**Net spin moments per atom in a set of crystals that contain iron**

The table lists 8 crystals that contain iron with their net spin moments per atom, calculated with WC in SIESTA 5.4.2. Before these calculations, the crystal structures had been relaxed with PBEsol. The mean atomic mass was obtained from the chemical formula rather than from the calculations.

| crystal | net moment per atom (μB) | mean atomic mass (u) |
|---|---|---|
| Fe7Co4Ni3 (P4/mmm) | 2.020 | 57.34 |
| FeNiPdPt (P4/mmm) | 1.145 | 104.01 |
| FeHO2 (Cmcm) | 0.994 | 22.21 |
| MnFeNi9Pd (P4mm) | 0.985 | 62.12 |
| FeNi9Pt2 (P4/mmm) | 0.768 | 81.19 |
| MnFeNiPd (Pmmm) | 0.000 | 68.97 |
| MgFe2O4 (I4_1/amd) | 0.000 | 28.57 |
| MnFeNiPt (Pmmm) | 0.000 | 91.14 |

In this table, the mean atomic mass and the net spin moment per atom show no clear relation.